**Silicon-doped crystals, calculated maximum gap near the Fermi level and maximum atomic spin moment**

For 9 silicon-doped crystals, VASP calculations at the HSE06 level give the maximum gap near the Fermi level and maximum atomic spin moment shown below. Structures were relaxed beforehand with PBEsol.

```
crystal     crystal structure                             defect  max. gap near the Fermi level (eV)  max. spin moment of an atom (μB)
BN                zinc blende         Si-doped, cell of 54 atoms                               2.780                              0.20
NiO                      R-3m         Si-doped, cell of 64 atoms                               2.070                              1.61
GaSe                        –  Si-doped, sheet, cell of 36 atoms                               2.055                              0.08
Al2InAsP2                P3m1         Si-doped, cell of 54 atoms                               1.806                              0.09
GaAlP2                   P3m1         Si-doped, cell of 36 atoms                               1.613                              0.11
GaAl3N4                 P-43m         Si-doped, cell of 32 atoms                               1.339                              0.22
InAlN2                   P3m1         Si-doped, cell of 36 atoms                               0.345                              0.20
GaIn5As2N4               P31m         Si-doped, cell of 36 atoms                               0.321                              0.21
BiSbTe2Se                   –  Si-doped, sheet, cell of 20 atoms                               0.248                              0.16
```

The maximum gap near the Fermi level does not follow the maximum atomic spin moment in any clear way. The 3 entries that contain indium average 0.824 eV in maximum gap near the Fermi level, against 1.684 eV for all other entries. Maximum gap near the Fermi level ranges from 0.248 eV for Si-doped BiSbTe2Se to 2.780 eV for Si-doped BN.